### Table of Fermi velocity and density of states near the Fermi level for crystals that contain titanium

Using VASP with PBE, I obtained Fermi velocity and density of states near the Fermi level for 14 crystals that contain titanium. These are listed in the table. The geometries had been relaxed with PBEsol before I ran these calculations.

| crystal | mean Fermi velocity (×10⁵ m/s) | DOS within 0.2 eV of the Fermi level (states/eV per atom) |
|---|---|---|
| HfTiCuRu (P4mm) | 3.0 | 0.839 |
| Ti2CuAg (P4mm) | 3.7 | 0.583 |
| Ti2Zn (I4/mmm) | 2.8 | 0.982 |
| TiTaC2 (R-3m) | 6.8 | 0.296 |
| TiAlRu2 (P4/mmm) | 3.9 | 0.625 |
| TiTaGe2 (Pmm2) | 5.7 | 0.448 |
| TiCuAgW (P4mm) | 3.1 | 0.807 |
| TiZn3 (Cu3Au type) | 3.7 | 0.767 |
| TiAl (C2/m) | 3.2 | 0.662 |
| TiAg2Au (P4/mmm) | 3.2 | 0.699 |
| TiAl3 (I4/mmm) | 4.6 | 0.440 |
| Ti2GaCu (I4/mmm) | 3.2 | 1.082 |
| TiNbN2 (P-6m2) | 2.4 | 0.616 |
| TiTa2 (P-3m1) | 3.1 | 1.597 |

The density of states near the Fermi level and the Fermi velocity tend to move in opposite directions: a higher density of states near the Fermi level usually comes with a lower Fermi velocity. Ti2GaCu and TiNbN2 are an exception. Ti2GaCu has the higher density of states near the Fermi level (1.082 states/eV per atom against 0.616 states/eV per atom). Yet its Fermi velocity is higher, at 3.2 ×10⁵ m/s against 2.4 ×10⁵ m/s. The highest density of states near the Fermi level in the table belongs to TiTa2 (1.597 states/eV per atom), the lowest to TiTaC2 (0.296 states/eV per atom).